Computed maximum zone-centre phonon frequency without LO shift and density for crystals that contain aluminium

For 7 crystals that contain aluminium, the maximum zone-centre phonon frequency without LO shift and density have been calculated with MACE-MPA-0, using MACE 0.3.16. The results are collected in the table below.

| crystal | max. phonon at Γ, no LO shift (cm⁻¹) | density (g/cm³) |
|---|---|---|
| Al2InSb3 (I-4m2) | 288.85 | 4.6 |
| SrHfAl2O6 (R32) | 776.16 | 6.6 |
| LaScAl2O6 (Imm2) | 725.99 | 5.3 |
| TiAlIn2SbAs3 (Cm) | 302.45 | 4.8 |
| AlGaIn2O6 (R3) | 631.18 | 6.3 |
| InAlN2 (P-6m2) | 626.83 | 5.4 |
| AlInSbAs (P-4m2) | 301.97 | 4.8 |

- The highest density in the table belongs to SrHfAl2O6 (6.6 g/cm³), the lowest to Al2InSb3 (4.6 g/cm³).
- On the whole, density and maximum zone-centre phonon frequency without LO shift move in the same direction across the table, although individual crystals depart from this.
- This does not hold for AlGaIn2O6 and LaScAl2O6. The density is 6.3 g/cm³ for AlGaIn2O6 and 5.3 g/cm³ for LaScAl2O6, while the maximum zone-centre phonon frequency without LO shift is 631.18 cm⁻¹ and 725.99 cm⁻¹, so the maximum zone-centre phonon frequency without LO shift of AlGaIn2O6 is lower.
- The 3 crystals that contain antimony have a mean density of 4.7 g/cm³, compared with 5.9 g/cm³ for the others.